Change in volume per atom and distance to the site's neighbours across point defects in crystals that contain oxygen

Below are change in volume per atom and distance to the site's neighbours of 8 point defects in crystals that contain oxygen, calculated with SevenNet-0+D3(BJ) using SevenNet 0.13.0.

```
crystal,crystal structure,defect,change in volume (%),mean distance to neighbours (Å)
ZrZnO3,R3c,"Al-doped, cell of 40 atoms",-0.7,1.886
Zr3HfO8,Pmm2,"Nb-doped, cell of 48 atoms",-0.5,1.930
TiO2,I4_1/amd,"Al-doped, +2.4% biaxial strain in the (001) plane, cell of 24 atoms",-0.5,1.775
Ca4Al6O13,I-43m,7.69% N,-0.3,1.877
LiTaO3,R3c,"Mo-doped, cell of 40 atoms",-0.1,1.983
Gd2O3,Ia-3,"N-doped, cell of 40 atoms",0.1,2.305
SiO2,rutile,25% Se,12.7,1.975
BaSrTi2O6,I4mm,16.7% As,29.9,2.536
```

Where the distance to the site's neighbours is larger, the change in volume per atom is mostly larger as well. One exception is Al-doped ZrZnO3. Its distance to the site's neighbours is larger than that of Al-doped TiO2 (1.886 Å vs 1.775 Å), but its change in volume per atom is smaller (-0.7 % vs -0.5 %). The distance to the site's neighbours ranges from 1.775 Å for Al-doped TiO2 to 2.536 Å for BaSrTi2O6 with 16.7% As.